This table holds the volume per atom, formation energy and density that I calculated for 12 crystals of four elements. The calculations were done with PBEsol in VASP. The column with the mean atomic mass comes from the formulas, not from the calculations.

```
crystal        structure  volume per atom (Å³)  formation energy (eV/atom)  mean atomic mass (u)  density (g/cm³)
ZrWGe2O8            Cmm2                  10.8                       -2.16                 45.69              7.0
AgGeBO4              I-4                  11.8                       -1.62                 36.47              5.1
Sc2Hf3C4O            R3m                  12.2                       -1.29                 68.94              9.4
Ba2Sn2Te3Se3          Cm                  33.7                       -0.80                113.18              5.6
TaNbCN               P-6                  11.6                       -0.79                 74.97             10.7
ScAlIn2N4           C2/m                  11.2                       -0.69                 44.70              6.6
KEuAg2As2          P-3m1                  24.4                       -0.56                 92.77              6.3
CaLiAlAu           F-43m                  18.1                       -0.41                 67.74              6.2
GaAgTeS       I2_12_12_1                  25.0                       -0.34                 84.31              5.6
Al2Ga3InSb6           C2                  23.5                        0.02                 92.38              6.5
CsCd4AsN2         P4/mmm                  22.0                        0.30                 85.69              6.5
SiGePbC       I2_12_12_1                  18.9                        0.58                 79.98              7.0
```

Of all the crystals, Ba2Sn2Te3Se3 has the largest volume per atom, at 33.7 Å³, and ZrWGe2O8 has the smallest, at 10.8 Å³. As a rule, the mean atomic mass is higher where the volume per atom is larger, though not in every case. This does not hold for AgGeBO4 and ZrWGe2O8. Although AgGeBO4 has the larger volume per atom (11.8 Å³ against 10.8 Å³), its mean atomic mass of 36.47 u is lower than that of ZrWGe2O8, 45.69 u. The 3 crystals that contain oxygen have a mean volume per atom of 11.6 Å³. The others have a mean of 20.9 Å³. The volume per atom hardly separates AgGeBO4 from TaNbCN (11.8 Å³ against 11.6 Å³). The mean atomic mass, however, does: 36.47 u for AgGeBO4, 74.97 u for TaNbCN.